Crystals of three elements: transverse speed of sound and Young's modulus

The table lists the transverse speed of sound and Young's modulus of 11 crystals of three elements, calculated with MACE-MPA-0 in MACE.

```
crystal     structure  transverse speed of sound (km/s)  Young's modulus (GPa)
YZn2Cu        Heusler                               1.4                   36.4
ZnCoTe2          R-3m                               1.8                   65.1
NiPd3Ge4           Cc                               2.1                  107.6
CoCu2Ag          Cmmm                               2.3                  129.5
MgZrO3            R-3                               3.9                  177.2
Co3Ni2Si10     I4/mmm                               3.7                  181.4
MnCoNi6          C2/m                               3.3                  242.9
TiCrN2         P4/nmm                               4.1                  248.8
Co8PdRu          P2/m                               3.3                  260.2
CoMoB           P-62m                               3.9                  355.3
TaNb3Rh12       Im-3m                               3.5                  360.0
```

Crystals with a higher transverse speed of sound tend to have a higher Young's modulus. MgZrO3 deviates from this trend: its transverse speed of sound (3.9 km/s) exceeds that of Co8PdRu (3.3 km/s), yet its Young's modulus (177.2 GPa) is lower than that of Co8PdRu (260.2 GPa). A second exception is TiCrN2 against TaNb3Rh12: the transverse speed of sound of TiCrN2 is higher (4.1 km/s against 3.5 km/s), yet its Young's modulus is lower (248.8 GPa against 360.0 GPa).